The table below lists the band gap, density and mean nearest-neighbour distance of 7 crystals of four elements. All values were calculated with HSE06 in the unnamed code. A word of caution: calculations like these cannot show whether all of these crystals can be made, and a few of them exist only on paper.

```
crystal	structure	band gap (eV)	density (g/cm³)	mean nearest-neighbour distance (Å)
AlInCu2O4	P2/m	2.531	5.859	1.8904
Cu2AuPd6Sn3	Pmmm	0.000	11.485	2.7737
GaCuTeS	Cc	1.641	5.299	2.3942
LaSc3InN5	Imm2	1.063	5.823	2.2358
GeSn2Te2Se2	C2/m	0.000	6.129	2.8687
Ca3ZrHf2N6	C2/m	1.433	6.916	2.2972
AlGa2Au3O6	C2/m	1.359	10.071	1.9789
```

Crystals with a larger band gap mostly have a smaller mean nearest-neighbour distance, though this is a tendency and not a strict rule. The trend does not hold for GaCuTeS and LaSc3InN5. The band gap is 1.641 eV for GaCuTeS and 1.063 eV for LaSc3InN5, while the mean nearest-neighbour distance is 2.3942 Å and 2.2358 Å respectively, so the mean nearest-neighbour distance of GaCuTeS is larger.